Point defects in crystals that contain molybdenum: distance to the site's neighbours and substitution energy

This table gives calculated values of distance to the site's neighbours and substitution energy for 12 point defects in crystals that contain molybdenum. The calculations were done with PET-OMat-S+D3(BJ) in UPET 0.3.1.

| crystal | crystal structure | defect | mean distance to neighbours (Å) | substitution energy (eV) |
|---|---|---|---|---|
| MoTeS | Cm | V-doped, cell of 27 atoms | 2.6107 | -0.2 |
| MoTeSe | P-6m2 | Sb-doped, cell of 24 atoms | 2.7511 | 0.8 |
| Mo2Se3S | Pmn2_1 | As-doped, cell of 24 atoms | 2.5596 | 1.1 |
| Mo2TeSeS2 | P3m1 | As-doped, cell of 24 atoms | 2.5503 | 1.2 |
| MoSeS | Pm | Sb-doped, cell of 24 atoms | 2.7481 | 1.5 |
| WMo3Se3S5 | Pm | Bi-doped, cell of 24 atoms | 2.8516 | 1.6 |
| Mo2TeSe3 | P3m1 | Bi-doped, −1.5% biaxial strain in the (0001) plane, cell of 24 atoms | 2.8348 | 1.7 |
| W2Mo2TeS7 | P3m1 | As-doped, cell of 36 atoms | 2.5687 | 1.8 |
| WMoTe2S2 | Cm | Al-doped, cell of 36 atoms | 2.6353 | 1.9 |
| WMoSe4 | P-6m2 | Fe-doped, cell of 24 atoms | 2.4465 | 1.9 |
| W2Mo2Se5S3 | P3m1 | Bi-doped, cell of 36 atoms | 2.8150 | 4.7 |
| WMo3Se6S2 | Cm | Bi-doped, cell of 24 atoms | 2.7644 | 5.1 |

In this table, the substitution energy and the distance to the site's neighbours show no clear relation to each other. The largest distance to the site's neighbours in this table is that of Bi-doped WMo3Se3S5, 2.8516 Å, while the smallest is that of Fe-doped WMoSe4, 2.4465 Å.

The defects are neutral, and their energies are for atoms exchanged with the pure elements.